**Crystals of space group P2/m: mean nearest-neighbour distance and density**

In this experiment 9 crystals of space group P2/m were calculated with PBE in VASP 6.6.1, and their mean nearest-neighbour distance and density are set out below. The mean atomic mass is not a calculated result. It follows directly from the chemical formula.

| crystal | mean nearest-neighbour distance (Å) | density (g/cm³) | mean atomic mass (u) |
|---|---|---|---|
| Cu4SiSnO8 | 1.9085 | 5.87 | 37.78 |
| Ti3Al2Ga | 2.8051 | 4.61 | 44.55 |
| LuScO3 | 2.1300 | 7.40 | 53.58 |
| HfV2MoN4 | 2.1405 | 9.02 | 54.04 |
| Mg3Sn3Se2S4 | 2.8095 | 4.35 | 59.60 |
| ZnCd5O6 | 2.3111 | 7.64 | 60.29 |
| RhIr3O8 | 1.9741 | 10.26 | 67.30 |
| HfW3O8 | 2.0000 | 10.08 | 71.50 |
| Rb2Cd8As3P3 | 2.7661 | 5.31 | 86.74 |

Of the crystals in the table, RhIr3O8 has the highest density, at 10.26 g/cm³, and Mg3Sn3Se2S4 the lowest, at 4.35 g/cm³. On the whole, the density is lower where the mean nearest-neighbour distance is larger. The tendency fails for HfV2MoN4 relative to Cu4SiSnO8: the mean nearest-neighbour distance is larger for HfV2MoN4 (2.1405 Å, as against 1.9085 Å), whereas the density is higher (9.02 g/cm³, as against 5.87 g/cm³). The 5 crystals that contain oxygen have a mean density of 8.25 g/cm³, the remainder one of 5.82 g/cm³.